Computed maximum shift of a host atom, outward shift of the neighbours and defect formation energy of selected point defects in crystals that contain phosphorus

This section collects maximum shift of a host atom, outward shift of the neighbours and defect formation energy for 13 point defects in crystals that contain phosphorus. All values are my own PET-OMAD-S results from UPET.

```
crystal     crystal structure                                                                defect  max. shift of a host atom (Å)  mean outward shift of neighbours (Å)  defect formation energy (eV)
CuSnPF                 P4/mmm                                   Sn-on-Cu antisite, cell of 32 atoms                           1.03                                   0.3                         -0.05
In3AsP2                  P3m1                      In-on-P antisite (site 2 of 4), cell of 36 atoms                           0.20                                   0.2                          2.30
InP                 rock salt                                    In-on-P antisite, cell of 32 atoms                           0.18                                   0.2                          0.56
TlSbPBr                   R3m                                   Tl-on-Sb antisite, cell of 28 atoms                           0.20                                   0.2                          0.35
In6SbAs2P3              P-4m2                                   Sb-on-As antisite, cell of 24 atoms                           0.12                                   0.1                          0.45
GaIn2AsP2                P3m1                                   In-on-As antisite, cell of 24 atoms                           0.22                                   0.1                          1.91
AlGa2As2P               I-4m2                                    As-on-P antisite, cell of 30 atoms                           0.07                                   0.1                          0.15
CaYPS                    Pmmm  S vacancy, −1.6% biaxial strain in the (100) plane, cell of 31 atoms                           0.10                                   0.1                          4.57
In4P3N                  P-43m                                    P-on-In antisite, cell of 32 atoms                           0.34                                   0.0                          1.32
AlInSbP                   R3m                                   Al-on-In antisite, cell of 28 atoms                           0.14                                  -0.1                         -0.51
GaInAsP                    Cm                  As vacancy (next to 1 Ga and 3 In), cell of 35 atoms                           0.54                                  -0.2                          2.01
AlInP2                  P-4m2                                    P-on-In antisite, cell of 32 atoms                           0.24                                  -0.2                          1.83
Ga6Sb3As2P                 Cm                            Ga vacancy (site 2 of 6), cell of 23 atoms                           0.31                                  -0.3                          1.88
```

The defect formation energy is highest for the S vacancy in CaYPS and lowest for the Al-on-In antisite in AlInSbP. Sorting by defect formation energy does not bring the outward shift of the neighbours into any clear order. Although the defect formation energy of the In-on-As antisite in GaIn2AsP2 (1.91 eV) is close to that of the Ga vacancy in Ga6Sb3As2P (1.88 eV), their values of outward shift of the neighbours, 0.1 Å and -0.3 Å, are well separated. The defects are neutral, and their energies are for atoms exchanged with the pure elements.